### Table of volume per atom and density for crystals of two elements

This table gives volume per atom and density for 14 crystals of two elements. None of these values are measured. They come from revPBE calculations carried out in the unnamed plane-wave code. Unlike the other columns, the mean atomic mass follows from the chemical formula and needs no calculation.

```
crystal    structure  mean atomic mass (u)  volume per atom (Å³)  density (g/cm³)
CuAu            R-3m                 130.3                 15.62             13.8
NbPd2           Immm                 101.9                 16.13             10.5
Ni3Si     Cu3Au type                  51.0                 10.96              7.7
PbSe       rock salt                 143.1                 30.86              7.7
InSb3          Fm-3m                 120.0                 27.79              7.2
Ni2Si           Pnma                  48.5                 11.24              7.2
InAs       rock salt                  94.9                 24.32              6.5
MnAs       NiAs type                  64.9                 16.76              6.4
TiNi       CsCl type                  53.3                 13.89              6.4
LaSe       rock salt                 108.9                 29.01              6.2
BeNi       CsCl type                  33.9                  9.08              6.2
SnS      zinc blende                  75.4                 35.74              3.5
SiC      zinc blende                  20.0                 10.62              3.1
AlP      zinc blende                  29.0                 21.18              2.3
```

The mean atomic mass and the volume per atom tend to go together in this table: a higher mean atomic mass usually comes with a larger volume per atom. The trend does not hold for CuAu and SnS. The mean atomic mass is 130.3 u for CuAu and 75.4 u for SnS, while the volume per atom is 15.62 Å³ and 35.74 Å³ respectively, so the volume per atom of CuAu is smaller.

With revPBE, calculated volumes are usually a little larger than measured, and the densities correspondingly a little too low.